Density of states near the Fermi level and mean nearest-neighbour distance for crystals that contain germanium, as calculated

For 11 crystals that contain germanium, the table gives the density of states near the Fermi level and mean nearest-neighbour distance. These are calculated values, obtained with rev-vdW-DF2 in Quantum ESPRESSO. The mean atomic mass is fixed by the composition, so it is given here without any calculation.

\begin{tabular}{lrrr}
\hline
crystal & DOS within 0.2 eV of the Fermi level (states/eV per atom) & mean atomic mass (u) & mean nearest-neighbour distance (Å) \\
\hline
GePbC2 (R3m) & 0.38 & 76 & 2.061 \\
SiGe2C (P-6m2) & 0.24 & 46 & 2.130 \\
Si3Ge2PbC2 (P3m1) & 0.17 & 58 & 2.242 \\
HfSi4Ge4C (R3m) & 0.45 & 59 & 2.265 \\
Au4GeC2 (R3m) & 0.44 & 126 & 2.288 \\
Sc4GeC2 (R3m) & 0.50 & 39 & 2.304 \\
GeP (R-3m) & 0.08 & 52 & 2.364 \\
Ge2Sn2Pb3C3 (P3m1) & 0.23 & 104 & 2.392 \\
GeSnI2O2 (P4mm) & 0.38 & 80 & 2.590 \\
GeSe (zinc blende) & 0.18 & 76 & 2.728 \\
ScGaGe2Te5 (R3m) & 0.42 & 100 & 2.827 \\
\hline
\end{tabular}

The density of states near the Fermi level is highest for Sc4GeC2, at 0.50 states/eV per atom, and lowest for GeP, at 0.08 states/eV per atom. The mean atomic mass and the density of states near the Fermi level do not appear to be related in any clear way here.

Keep in mind that such calculations cannot show whether every one of these crystals can be made, and some are known only on paper.